Calculated lattice parameter c and volume per atom of crystals of space group Pmm2 that contain molybdenum

The following table reports the lattice parameter c and volume per atom of 9 crystals of space group Pmm2 that contain molybdenum. All values were computed at the vdW-DF-C09 level with SIESTA 5.4.2.

\begin{tabular}{lrr}
\hline
crystal & c (Å) & volume per atom (Å³) \\
\hline
PtRh2Mo & 4.7860 & 14.336 \\
Nb3AlNiMo3 & 4.9752 & 15.532 \\
Nb3AlCuMo3 & 4.9935 & 15.676 \\
Nb3AlRhMo3 & 5.0069 & 15.939 \\
Nb3AlPtMo3 & 5.0305 & 16.068 \\
ReMo3S8 & 5.4511 & 17.164 \\
WMo3S8 & 5.4614 & 17.341 \\
NbMo3S8 & 5.5318 & 17.532 \\
Nb3MoS8 & 5.6781 & 18.481 \\
\hline
\end{tabular}

In this set, each crystal occupies the same position whether ranked by volume per atom or by lattice parameter c.